Status of the maximum zone-centre phonon frequency without LO shift and formation energy calculations for crystals that contain indium

In this round I calculated maximum zone-centre phonon frequency without LO shift and formation energy for 8 crystals that contain indium using UPET 0.3.1 with PET-MAD-S 1.6, and I list the values here. The mean atomic mass in the table is not a calculated result. It follows directly from the formula of each crystal. Some of these crystals exist only on paper, and calculations of this kind cannot show whether each of them can be made.

| crystal | mean atomic mass (u) | max. phonon at Γ, no LO shift (cm⁻¹) | formation energy (eV/atom) |
|---|---|---|---|
| In6BiSb (P-6m2) | 127.5 | 103 | 0.14 |
| InCuPd2 (P-6m2) | 97.8 | 200 | -0.10 |
| In3As2P (Cmc2_1) | 87.5 | 311 | -0.37 |
| Al3In3Sb5N (P3m1) | 87.4 | 544 | 0.01 |
| AlIn5P6 (P-4m2) | 65.6 | 416 | -0.42 |
| AlGa3In2P6 (P3m1) | 54.3 | 452 | -0.47 |
| ScInN2 (R3m) | 46.9 | 578 | -0.99 |
| YAl2InAs4N8 (Cm) | 41.8 | 815 | -0.23 |

I see a general tendency for a higher mean atomic mass to go with a higher formation energy. The trend fails for AlIn5P6 and YAl2InAs4N8. AlIn5P6 leads in mean atomic mass, 65.6 u to 41.8 u, and yet its formation energy of -0.42 eV/atom is lower than the -0.23 eV/atom of YAl2InAs4N8. In6BiSb comes out with the highest formation energy in the table, 0.14 eV/atom, while the lowest formation energy, -0.99 eV/atom, belongs to ScInN2.